**Table of formation energy, mean nearest-neighbour distance and density, crystals of four elements**

Set: 13 crystals of four elements. Quantities: formation energy, mean nearest-neighbour distance and density. Source: PBEsol calculations in the unnamed plane-wave code. The mean atomic mass was not computed in these runs. It is set by the composition.

| crystal | formation energy (eV/atom) | mean atomic mass (u) | mean nearest-neighbour distance (Å) | density (g/cm³) |
|---|---|---|---|---|
| Ta2NbMoC3 (Pm) | −0.48 | 83.8 | 2.1496 | 11.72 |
| TiMnIrGe (F-43m) | −0.57 | 91.9 | 2.5722 | 11.65 |
| TiTa5Si3C3 (Cm) | −0.46 | 89.4 | 2.2363 | 10.91 |
| ZrHf2TiN4 (C2/m) | −1.88 | 69.0 | 2.1995 | 10.37 |
| ZrHfSiB (P4/mmm) | −0.41 | 77.2 | 2.5422 | 7.79 |
| ZnHg3Te2S2 (Cm) | −0.24 | 123.3 | 2.5275 | 7.34 |
| BaSr2Fe3O9 (P-3m1) | −2.07 | 41.6 | 2.0620 | 6.20 |
| HfTiNb2O8 (C222) | −2.91 | 45.0 | 2.0030 | 5.81 |
| LiWBiO6 (Imma) | −1.58 | 55.1 | 2.0057 | 5.77 |
| Cu2GeSe2S (Imm2) | −0.26 | 65.0 | 2.3043 | 5.38 |
| GaInSbP (Cm) | −0.11 | 84.3 | 2.4939 | 5.20 |
| Ti2SiGeO8 (I-4m2) | −2.58 | 27.0 | 1.7327 | 4.46 |
| NaZr2FeO6 (Amm2) | −2.38 | 35.7 | 2.0096 | 4.28 |

- Top of the range in density: Ta2NbMoC3, 11.72 g/cm³. Bottom: NaZr2FeO6, 4.28 g/cm³.
- A higher mean atomic mass usually goes with a higher density in this table.
- ZnHg3Te2S2 goes against this. Its mean atomic mass is higher than that of Ta2NbMoC3 (123.3 u against 83.8 u). Yet its density is lower (7.34 g/cm³ against 11.72 g/cm³).
- Why ZnHg3Te2S2 is less dense than Ta2NbMoC3: its atoms take up more room. The volumes per atom are 27.904 Å³ and 11.878 Å³. This is enough to offset the heavier atoms of ZnHg3Te2S2.
- The same break in the trend appears for GaInSbP and BaSr2Fe3O9. The mean atomic mass of GaInSbP (84.3 u) is higher than that of BaSr2Fe3O9 (41.6 u). Even so, the density of GaInSbP (5.20 g/cm³) is lower than that of BaSr2Fe3O9 (6.20 g/cm³).
- The volume per atom is 26.905 Å³ for GaInSbP and 11.145 Å³ for BaSr2Fe3O9. The extra room outweighs the heavier atoms. That is why GaInSbP is the less dense crystal.
- The mean atomic mass hardly separates Ta2NbMoC3 (83.8 u) from GaInSbP (84.3 u). The density does, at 11.72 g/cm³ and 5.20 g/cm³.
- Among the 5 crystals that contain oxygen, the mean density is 5.30 g/cm³. Among the others it is 8.79 g/cm³.